### Comparison of formation energy, maximum zone-centre phonon frequency without LO shift and mean nearest-neighbour distance across crystals that contain nitrogen

For 13 crystals that contain nitrogen, the formation energy, maximum zone-centre phonon frequency without LO shift and mean nearest-neighbour distance were calculated with MACE-MPA-0 in MACE. The results follow.

```json
[
  {"crystal": "HgSiBiN", "structure": "P3m1", "formation energy (eV/atom)": 0.4424, "max. phonon at Γ, no LO shift (cm⁻¹)": 726.6, "mean nearest-neighbour distance (Å)": 2.1300},
  {"crystal": "CuTeCN", "structure": "R3m", "formation energy (eV/atom)": 0.2442, "max. phonon at Γ, no LO shift (cm⁻¹)": 2220.7, "mean nearest-neighbour distance (Å)": 1.5806},
  {"crystal": "B6Sb2P3N", "structure": "P3m1", "formation energy (eV/atom)": 0.1645, "max. phonon at Γ, no LO shift (cm⁻¹)": 847.0, "mean nearest-neighbour distance (Å)": 1.9519},
  {"crystal": "Ni3Sn2IN", "structure": "R3m", "formation energy (eV/atom)": 0.0368, "max. phonon at Γ, no LO shift (cm⁻¹)": 477.5, "mean nearest-neighbour distance (Å)": 2.1484},
  {"crystal": "RuMo3N4", "structure": "P-6m2", "formation energy (eV/atom)": -0.1540, "max. phonon at Γ, no LO shift (cm⁻¹)": 587.5, "mean nearest-neighbour distance (Å)": 2.1466},
  {"crystal": "Ga3BP2N2", "structure": "P-4m2", "formation energy (eV/atom)": -0.2395, "max. phonon at Γ, no LO shift (cm⁻¹)": 464.0, "mean nearest-neighbour distance (Å)": 2.0088},
  {"crystal": "WMoN2", "structure": "R3", "formation energy (eV/atom)": -0.3036, "max. phonon at Γ, no LO shift (cm⁻¹)": 618.9, "mean nearest-neighbour distance (Å)": 2.1705},
  {"crystal": "MoN", "structure": "P6_3/mmc", "formation energy (eV/atom)": -0.4018, "max. phonon at Γ, no LO shift (cm⁻¹)": 621.6, "mean nearest-neighbour distance (Å)": 2.1589},
  {"crystal": "Nb2Mo4N3", "structure": "C2/m", "formation energy (eV/atom)": -0.4691, "max. phonon at Γ, no LO shift (cm⁻¹)": 487.5, "mean nearest-neighbour distance (Å)": 2.1017},
  {"crystal": "TaW2N3", "structure": "P-62c", "formation energy (eV/atom)": -0.5204, "max. phonon at Γ, no LO shift (cm⁻¹)": 521.5, "mean nearest-neighbour distance (Å)": 2.1827},
  {"crystal": "HfMo3N4", "structure": "I4/mmm", "formation energy (eV/atom)": -0.5393, "max. phonon at Γ, no LO shift (cm⁻¹)": 443.7, "mean nearest-neighbour distance (Å)": 2.2020},
  {"crystal": "Ti3NbCN3", "structure": "R3m", "formation energy (eV/atom)": -1.4221, "max. phonon at Γ, no LO shift (cm⁻¹)": 619.0, "mean nearest-neighbour distance (Å)": 2.1313},
  {"crystal": "YSc4AlN6", "structure": "P4mm", "formation energy (eV/atom)": -1.6686, "max. phonon at Γ, no LO shift (cm⁻¹)": 699.1, "mean nearest-neighbour distance (Å)": 2.1858}
]
```

The mean nearest-neighbour distance and the formation energy broadly move in opposite directions across the table. An exception is Ni3Sn2IN. With a larger mean nearest-neighbour distance than Nb2Mo4N3 (2.1484 Å and 2.1017 Å), it has the higher formation energy (0.0368 eV/atom and -0.4691 eV/atom). At the two ends of the range in mean nearest-neighbour distance stand HfMo3N4, with 2.2020 Å, and CuTeCN, with 1.5806 Å.